For 15 crystals with the rutile structure, PBEsol calculations in GPAW yield the band gaps shown in the table. These calculations use structures previously relaxed with r2SCAN. The calculations do not produce the mean atomic mass. The formula determines it.

```
crystal  mean atomic mass (u)  band gap (eV)
IrO2                    74.74           0.00
NbO2                    41.63           0.00
WO2                     71.95           0.00
RuO2                    44.36           0.00
PbO2                    79.73           0.00
CdH2                    38.14           0.52
SnO2                    50.24           0.72
ZnH2                    22.47           0.83
GeO2                    34.88           1.44
TiO2                    26.62           1.72
MgC2                    16.11           2.64
CaH2                    14.03           2.73
MgH2                     8.77           3.47
CaCl2                   36.99           5.22
SiO2                    20.03           5.26
```

Moving one element down its group, the band gap falls at each step: SiO2 5.26 eV, GeO2 1.44 eV, SnO2 0.72 eV, PbO2 0.00 eV. In general, where the band gap is larger, the mean atomic mass is lower. The trend fails for CaCl2 against ZnH2: CaCl2 leads in band gap (5.22 eV against 0.83 eV), but its mean atomic mass is higher (36.99 u against 22.47 u). SnO2 also breaks the pattern. It has the larger band gap (0.72 eV against 0.00 eV for NbO2), yet its mean atomic mass is higher (50.24 u against 41.63 u).